# Comparison of arsenic-doped crystals that contain oxygen by substitution energy and gap between filled and empty levels

The table lists substitution energy and gap between filled and empty levels for 13 arsenic-doped crystals that contain oxygen, calculated with r2SCAN in the unnamed plane-wave code.

| crystal | crystal structure | defect | substitution energy (eV) | gap between filled and empty levels (eV) |
|---|---|---|---|---|
| Mg2Zn3O5 | R3m | As-doped, cell of 40 atoms | 5.51 | 0.000 |
| GaInO3 | Cm | As-doped, cell of 30 atoms | 5.20 | 0.000 |
| PbTiO3 | P4mm | As-doped, cell of 30 atoms | 6.23 | 0.000 |
| Bi2TeO2 | I4/mmm | As-doped, cell of 25 atoms | 1.64 | 0.000 |
| BiFeO3 | R3c | As-doped, cell of 40 atoms | 2.64 | 0.672 |
| In2O3 | R-3c | As-doped, cell of 30 atoms | 3.05 | 0.872 |
| Sc2O3 | R-3c | As-doped, cell of 40 atoms | 9.07 | 1.005 |
| ZnWO4 | P2/c | As-doped, cell of 24 atoms | 6.26 | 1.133 |
| Sr2Ca2BiSbO | I4mm | As-doped, cell of 35 atoms | -0.61 | 1.191 |
| LiTaO3 | R3c | As-doped, cell of 40 atoms | 6.56 | 1.202 |
| ZnGaNO | Pca2_1 | As-doped, cell of 32 atoms | 2.38 | 1.328 |
| TaNO | P2_1/c | As-doped, cell of 48 atoms | 6.11 | 1.374 |
| BiVO4 | I4_1/a | As-doped, cell of 24 atoms | 1.41 | 2.424 |

Compare As-doped PbTiO3 and As-doped ZnWO4. Their substitution energies nearly match at 6.23 eV and 6.26 eV, while their gaps between filled and empty levels stand clearly apart at 0.000 eV and 1.133 eV. In this set, gaps between filled and empty levels do not follow substitution energies in any clear way.

All defects here carry no charge, and their energies assume exchange of atoms with the pure elements.